**Formation energy, net spin moment per atom, mean nearest-neighbour distance and degree of spin polarisation near the Fermi level of crystals that contain iron**

Calculated formation energy, net spin moment per atom, mean nearest-neighbour distance and degree of spin polarisation near the Fermi level for 17 crystals that contain iron (LDA, SIESTA). Bear in mind that some of these crystals exist only on paper. Calculations like these do not show whether they can be made.

```
crystal     structure  formation energy (eV/atom)  net moment per atom (μB)  mean nearest-neighbour distance (Å)  degree of spin polarisation (%)
VFeO4            Cmmm                      −2.304                     0.253                               1.8521                            60.93
Ba2NbFeO6      P4/mmm                      −3.016                     0.363                               2.1237                            36.69
Fe2SeO           R-3m                      −0.446                     1.524                               2.1984                            45.85
MnFe        CsCl type                       0.098                     1.454                               2.3773                            51.08
Fe2CoNi          P2/m                       0.037                     1.386                               2.4130                            10.28
FeNi3      Cu3Au type                      −0.068                     1.155                               2.4374                            58.74
Fe2NiIr          P2/m                       0.018                     1.081                               2.4971                            10.31
Fe2NiPt          P2/m                      −0.021                     1.507                               2.5315                            28.89
Fe2CoPd        P4/mmm                       0.089                     1.728                               2.5335                            44.23
Mn2FeSb         F-43m                       0.193                     0.752                               2.5339                            92.95
FeCoPtRh         Pmmm                      −0.058                     1.109                               2.5732                            12.90
FeNiPd2          P2/m                       0.040                     1.072                               2.5792                            69.85
FeNiPt2          P2/m                      −0.077                     1.053                               2.5974                            59.20
FePd             R-3m                       0.071                     1.563                               2.6138                            65.41
Fe2PdPt          Pmmm                      −0.089                     1.584                               2.6227                            43.75
FeRu2Sn       Heusler                       0.099                     0.995                               2.6511                            45.40
SrFePbBi       I4/mmm                      −0.075                     0.593                               2.9366                            46.02
```

Of all entries, Mn2FeSb shows the highest degree of spin polarisation near the Fermi level (92.95 %) and Fe2CoNi the lowest (10.28 %). Sorting by degree of spin polarisation near the Fermi level does not put the net spin moment per atom in any recognisable order.